The following 11 point defects in crystals that contain cobalt are listed with their density of states near the Fermi level and maximum atomic spin moment, as calculated in VASP 6.6.1 with PBE.

| crystal | crystal structure | defect | DOS within 0.4 eV of the Fermi level (states/eV per atom) | max. spin moment of an atom (μB) |
|---|---|---|---|---|
| FeCo | CsCl type | 25% Ru | 0.76 | 2.841 |
| Fe3Co5Pt2 | P4/mmm | Ir-doped, cell of 40 atoms | 0.88 | 2.790 |
| Co5Pd | P-6m2 | 5% Fe | 1.00 | 2.767 |
| AlCo4SiO8 | F-43m | Sn-doped, cell of 28 atoms | 0.45 | 2.611 |
| FeCoNi | P3m1 | Fe vacancy, cell of 26 atoms | 1.20 | 2.606 |
| Fe5Co2 | Fmmm | 12.5% Zn | 0.93 | 2.586 |
| FeCo6Ni5 | P3m1 | 20% Pd | 1.04 | 2.540 |
| CrCo2Si | Heusler | Sn-doped, cell of 32 atoms | 0.65 | 2.194 |
| Co23B6 | Fm-3m | B interstitial, cell of 30 atoms | 1.08 | 1.910 |
| TiNbCo4 | F-43m | Ru-doped, cell of 24 atoms | 1.52 | 0.471 |
| Co2Ni2SiGe | Pm | 25% Au | 0.74 | 0.229 |

The data show no clear dependence of maximum atomic spin moment on density of states near the Fermi level. Of the crystals listed, FeCo with 25% Ru has the largest maximum atomic spin moment and Co2Ni2SiGe with 25% Au the smallest. Crystals that contain iron (5 of them) average 2.673 μB in maximum atomic spin moment. The remaining crystals average 1.697 μB.